For 7 point defects in crystals that contain indium, the following table gives the outward shift of the neighbours, maximum shift of a host atom and defect formation energy as calculated with PET-OMat-S in UPET.

| crystal | crystal structure | defect | mean outward shift of neighbours (Å) | max. shift of a host atom (Å) | defect formation energy (eV) |
|---|---|---|---|---|---|
| In2SnTe | I-42d | In-on-Sn antisite, cell of 32 atoms | -0.021 | 0.06 | 0.522 |
| AlGa3In4N8 | Cm | N vacancy (site 2 of 8), cell of 31 atoms | -0.123 | 0.18 | 0.737 |
| Sc5InN6 | P2/m | In-on-Sc antisite (site 3 of 3), cell of 24 atoms | 0.049 | 0.06 | 4.615 |
| In2CuAgS4 | I-4 | Ag-on-Cu antisite, cell of 32 atoms | 0.192 | 0.20 | 0.271 |
| GaInN2 | P3m1 | Ga vacancy (site 2 of 2), cell of 31 atoms | 0.253 | 0.27 | 6.163 |
| AlInSbP | P3m1 | P vacancy, cell of 35 atoms | -0.196 | 0.44 | 2.517 |
| AlIn2SbAs2 | Imm2 | Sb vacancy, cell of 29 atoms | -0.105 | 0.66 | 1.960 |

The outward shift of the neighbours ranges from -0.196 Å for the P vacancy in AlInSbP up to 0.253 Å for the Ga vacancy in GaInN2. The outward shift of the neighbours does not follow the maximum shift of a host atom in any obvious way across this set of crystals.